Change in volume per atom and distance to the site's neighbours of point defects in crystals that contain gallium: Calculated Values

For 7 point defects in crystals that contain gallium, the change in volume per atom and distance to the site's neighbours were calculated with MACE-MPA-0 using MACE, and the table gives the results.

```
crystal     crystal structure                                                             defect  change in volume (%)  mean distance to neighbours (Å)
AlGa5PN5                 P3m1                                                            6.67% O                  1.18                             2.09
AlGa2AsN2                P3m1                                          C-doped, cell of 24 atoms                 -0.01                             2.00
ScGaO3                    R-3                                         Zn-doped, cell of 40 atoms                 -0.01                             2.22
GaInSb2                   R3m                                                           12.5% Pb                  1.98                             2.95
Al3GaAs2P2                 Pm                                         Pb-doped, cell of 32 atoms                  2.06                             2.69
AlGaInN3                 P3m1                                         Pb-doped, cell of 36 atoms                  3.51                             2.29
YScGaN3                  P3m1  C-doped, −3% biaxial strain in the (0001) plane, cell of 24 atoms                  0.33                             2.24
```

Where the change in volume per atom is larger, the distance to the site's neighbours is usually larger too. The tendency fails for Pb-doped AlGaInN3 and GaInSb2 with 12.5% Pb. Although Pb-doped AlGaInN3 has the larger change in volume per atom, 3.51 % against 1.98 %, its distance to the site's neighbours of 2.29 Å is smaller than the 2.95 Å of GaInSb2 with 12.5% Pb. Of all entries, GaInSb2 with 12.5% Pb reaches the largest distance to the site's neighbours (2.95 Å) and C-doped AlGa2AsN2 the smallest (2.00 Å). For the rest of the table the mean distance to the site's neighbours is 2.62 Å, compared with 2.16 Å for the 4 crystals that contain nitrogen.